# Results for films with (010) faces: work function and surface energy

For this table we calculated the work function and surface energy of 16 films with (010) faces, using PBE as implemented in VASP.

| crystal | crystal structure | film | work function (eV) | surface energy (J/m²) |
|---|---|---|---|---|
| NbW(010) | Cmme | 6.9 Å | 4.7 | 2.8 |
| HfTi3N4(010) | C2/m | 6.1 Å | 3.3 | 2.7 |
| Zr2HfTiN2(010) | Amm2 | 15.4 Å | 3.3 | 2.2 |
| AlCo(010) | C2/m | 5.8 Å | 4.6 | 2.0 |
| Zr2NiP(010) | P2_1/m | 3.6 Å | 3.5 | 2.0 |
| CoNiSiGe(010) | P2_1/m | 8.1 Å | 4.6 | 1.8 |
| VWSi2Ge2(010) | Cmmm | 8.0 Å | 4.5 | 1.6 |
| NiPtGe2(010) | Pmc2_1 | 18.2 Å | 4.7 | 1.5 |
| Zr3CN2(010) | Immm | 9.3 Å | 2.5 | 1.4 |
| YVSi2(010) | Pmc2_1 | 10.7 Å | 3.2 | 1.4 |
| Ga3Pd7(010) | C2/m | 6.2 Å | 4.6 | 1.3 |
| ZnPd2(010) | Pnma | 8.4 Å | 4.6 | 1.3 |
| CuPtSn2(010) | Pnnm | 10.7 Å | 4.4 | 0.8 |
| Si3Ge4Sn2C(010) | Imm2 | 4.0 Å | 4.3 | 0.7 |
| Ba2AlAs(010) | Amm2 | 12.7 Å | 2.8 | 0.6 |
| InCd(010) | Cmmm | 4.7 Å | 3.9 | 0.4 |

We see no clear connection between work function and surface energy across these crystals. Among the crystals in the table, NbW(010) has the highest surface energy at 2.8 J/m², and InCd(010) has the lowest at 0.4 J/m².